## Tabulated mean nearest-neighbour distance and surface energy of films with (001) faces that contain oxygen

This memo reports the mean nearest-neighbour distance and surface energy of 8 films with (001) faces that contain oxygen. All values were calculated with SevenNet-l3i5 using SevenNet.

| crystal | crystal structure | film | mean nearest-neighbour distance (Å) | surface energy (J/m²) |
|---|---|---|---|---|
| SrO(001) | rock salt | 10.3 Å | 2.5269 | 0.519 |
| NaGdO2(001) | I4_1/amd | 5.3 Å | 2.2816 | 0.649 |
| Mg4VO5(001) | I4/m | 8.5 Å | 2.1069 | 0.820 |
| SnO2(001) | P4_2/mnm | 8.0 Å | 2.0268 | 1.834 |
| HfO2(001) | rutile | 4.8 Å | 1.9941 | 2.228 |
| MgHf2O5(001) | Cmcm | 15.5 Å | 1.9884 | 1.576 |
| CaMoO4(001) | I4_1/a | 8.5 Å | 1.9024 | 0.380 |
| AlPO4(001) | P2_1 | 9.0 Å | 1.5695 | 0.888 |

No clear relation between mean nearest-neighbour distance and surface energy is apparent in this table. The mean nearest-neighbour distance ranges from 1.5695 Å for AlPO4(001) to 2.5269 Å for SrO(001).